### The density of states near the Fermi level, Fermi velocity and formation energy of crystals of space group R3m that contain sulfur

The following table contains the density of states near the Fermi level, Fermi velocity and formation energy of 8 crystals of space group R3m that contain sulfur. These values were obtained by calculation with r2SCAN, run in the unnamed plane-wave code.

| crystal | DOS within 0.2 eV of the Fermi level (states/eV per atom) | mean Fermi velocity (×10⁵ m/s) | formation energy (eV/atom) |
|---|---|---|---|
| NaMoSO | 0.39 | 4.7 | −1.24 |
| ZrAgS2 | 0.39 | 4.8 | −1.16 |
| HfAgS2 | 0.37 | 5.1 | −1.10 |
| TiAgS2 | 0.58 | 3.2 | −1.02 |
| NbTeS | 1.08 | 1.8 | −0.86 |
| NbVCS | 0.61 | 3.1 | −0.86 |
| VWCS | 0.69 | 3.6 | −0.41 |
| SnTeS | 0.64 | 5.7 | 0.00 |

Crystals with a higher formation energy tended to have a higher density of states near the Fermi level as well. This tendency did not hold for SnTeS and NbTeS. Although SnTeS had the higher formation energy (0.00 eV/atom against −0.86 eV/atom), its density of states near the Fermi level of 0.64 states/eV per atom was lower than the 1.08 states/eV per atom of NbTeS.

It should be kept in mind that calculations of this kind did not establish that each crystal could be prepared, and some existed only in theory.